## Crystals that contain molybdenum compared by formation energies

We ran PBE calculations in CP2K for 6 crystals that contain molybdenum, and the table gives their formation energies. Mean atomic masses are listed for reference. They follow from the formula alone.

| crystal | structure | formation energy (eV/atom) | mean atomic mass (u) |
|---|---|---|---|
| KLiMoN2 | P-4m2 | -0.37 | 34.00 |
| Ru2Mo2CN3 | P3m1 | 0.25 | 56.01 |
| MoN | zinc blende | -0.10 | 54.98 |
| Zr2Mo2Si3Ge | Pm | -0.28 | 66.40 |
| NbW2Mo | C2/m | -0.05 | 139.13 |
| Ta3Mo3N4 | P4mm | -0.82 | 88.67 |

Of all entries, Ru2Mo2CN3 has the highest formation energy (0.25 eV/atom) and Ta3Mo3N4 the lowest formation energy (-0.82 eV/atom). Sorting the crystals by mean atomic mass leaves the formation energies without a clear trend.